Recorded below are the mean nearest-neighbour distance and formation energy of 11 crystals of space group Immm that contain germanium. Every value was calculated with r2SCAN using VASP.

```
crystal      mean nearest-neighbour distance (Å)  formation energy (eV/atom)
PtGe2Te3                                    2.83                     -0.0532
Ta2SiGe                                     2.59                     -0.1262
RuGe3O8                                     1.90                     -1.6856
TiVGe2                                      2.56                     -0.3015
CrGe2SeS2                                   2.63                     -0.3281
ZrGe3O8                                     1.91                     -2.2414
CrGe2Se3                                    2.71                     -0.2966
Ge3Se2S                                     2.75                     -0.1344
CrGe2Se2S                                   2.64                     -0.3046
HfSiGe2O8                                   1.85                     -2.5267
Pd2Pt4Si2Ge                                 2.47                     -0.6484
```

On the whole, the mean nearest-neighbour distance is larger where the formation energy is higher. An exception is Ta2SiGe: its formation energy is higher than that of CrGe2Se3 (-0.1262 eV/atom against -0.2966 eV/atom), yet its mean nearest-neighbour distance is smaller (2.59 Å against 2.71 Å). The 3 crystals that contain oxygen have a mean formation energy of -2.1512 eV/atom, the remainder one of -0.2741 eV/atom. No crystal in the table exceeds PtGe2Te3 in formation energy (-0.0532 eV/atom), and none falls below HfSiGe2O8 (-2.5267 eV/atom).